Crystals of space group P2: formation energy and net spin moment per atom

This table gives calculated formation energy and net spin moment per atom of 10 crystals of space group P2. The calculations were done with PBEsol in VASP. Unlike the other values, the mean atomic mass comes directly from the formula.

\begin{tabular}{lrrr}
\hline
crystal & mean atomic mass (u) & formation energy (eV/atom) & net moment per atom (μB) \\
\hline
CrMoBi4 & 164 & 0.4094 & 0.00 \\
HfMn3Fe3Ge6 & 73 & -0.3472 & 0.74 \\
HfMn3Fe3SiGe5 & 69 & -0.3694 & 0.72 \\
NdYTa2O8 & 60 & -3.3178 & 0.25 \\
HfMn3Fe3Si6 & 52 & -0.5912 & 0.64 \\
MgCuW2O8 & 49 & -2.0683 & 0.08 \\
ZrHfTiMoO8 & 45 & -2.9675 & 0.16 \\
HfNbV2O8 & 42 & -2.7800 & 0.25 \\
TiV2WO8 & 38 & -2.5125 & 0.33 \\
Mg6CoNi2 & 36 & -0.0639 & 0.08 \\
\hline
\end{tabular}

The net spin moment per atom ranges from 0.00 μB for CrMoBi4 to 0.74 μB for HfMn3Fe3Ge6. Compared crystal by crystal, mean atomic mass and net spin moment per atom follow no recognizable pattern.